The following table gives layer spacing, band gap and mean nearest-neighbour distance for 16 sheets that contain cadmium. Each value is a calculated one. The method is PBE+D3(BJ), and the program is GPAW 26.7.0.

| crystal | form | layer spacing (Å) | band gap (eV) | mean nearest-neighbour distance (Å) |
|---|---|---|---|---|
| CaCdCl4 | 2 layers | 5.8370 | 4.01 | 2.6713 |
| ZnCdCl4 | 3 layers | 5.8538 | 3.84 | 2.5084 |
| CdCl2 | turned 180°, Cl over a deeper Cl | 5.8951 | 3.77 | 2.6493 |
| HfCdCl6 | 2 layers | 5.9327 | 3.68 | 2.4899 |
| MgCdBr2Cl2 | 2 layers | 6.1604 | 3.50 | 2.5986 |
| CdF2 | parallel, F over Cd | 3.5361 | 3.45 | 2.2855 |
| CdI2 | parallel, I over a deeper I | 6.8568 | 2.36 | 2.9993 |
| CdPbI4 | 2 layers | 6.9095 | 2.16 | 3.0599 |
| ZnCdP2S6 | 2 layers | 6.4699 | 2.07 | 2.1601 |
| AlInCdS4 | turned 180°, S over a deeper S | 12.4926 | 0.89 | 2.3756 |
| CdPbTe2 | 2 layers | 8.3867 | 0.81 | 2.8858 |
| CdHgPCl | 2 layers | 7.0336 | 0.00 | 2.5461 |
| CdSnS2 | 3 layers | 7.5655 | 0.00 | 2.5435 |
| Cd2AsBr | 4 layers | 7.1313 | 0.00 | 2.6382 |
| CdSnS3 | 2 layers | 8.5592 | 0.00 | 2.5594 |
| CdGeI6 | 4 layers | 6.8324 | 0.00 | 2.8113 |

A mean band gap of 3.13 eV holds for the 6 crystals that contain chlorine. The other crystals have a mean band gap of 1.17 eV. The band gap and the layer spacing tend to move in opposite directions. A larger band gap usually goes with a smaller layer spacing. AlInCdS4 and CdHgPCl break the pattern. The band gap is 0.89 eV for AlInCdS4 and 0.00 eV for CdHgPCl. The layer spacing is 12.4926 Å for AlInCdS4 and 7.0336 Å for CdHgPCl, so that of AlInCdS4 is larger.